## Calculated minimum direct gaps for crystals of space group Cmc2_1

I ran mBJ calculations in VASP for 10 crystals of space group Cmc2_1, and the table gives the resulting minimum direct gaps. All structures had been relaxed with PBE first, and the calculations here were done on those. The mean atomic mass was derived from the formula rather than from the runs.

```json
[
  {"crystal": "TaAlO4", "minimum direct gap (eV)": 4.4, "mean atomic mass (u)": 45.3},
  {"crystal": "SrMgH4", "minimum direct gap (eV)": 5.0, "mean atomic mass (u)": 19.3},
  {"crystal": "Si2N2O", "minimum direct gap (eV)": 6.6, "mean atomic mass (u)": 20.0},
  {"crystal": "Sc2HfGeO7", "minimum direct gap (eV)": 3.0, "mean atomic mass (u)": 41.2},
  {"crystal": "Bi2SiO5", "minimum direct gap (eV)": 3.8, "mean atomic mass (u)": 65.8},
  {"crystal": "ScTaO4", "minimum direct gap (eV)": 4.6, "mean atomic mass (u)": 48.3},
  {"crystal": "GePbO2", "minimum direct gap (eV)": 2.6, "mean atomic mass (u)": 78.0},
  {"crystal": "Rb2PbO3", "minimum direct gap (eV)": 2.6, "mean atomic mass (u)": 71.0},
  {"crystal": "ZnGeO2", "minimum direct gap (eV)": 3.2, "mean atomic mass (u)": 42.5},
  {"crystal": "CsAlH4", "minimum direct gap (eV)": 4.9, "mean atomic mass (u)": 27.3}
]
```

- For the 3 crystals that contain germanium, the minimum direct gap averaged 2.9 eV, compared with 4.6 eV for the remaining ones.
- There was a general tendency for a higher mean atomic mass to go with a smaller minimum direct gap.
- This did not hold for ScTaO4 compared with Sc2HfGeO7. With a higher mean atomic mass of 48.3 u against 41.2 u, ScTaO4 still had a larger minimum direct gap, 4.6 eV against 3.0 eV.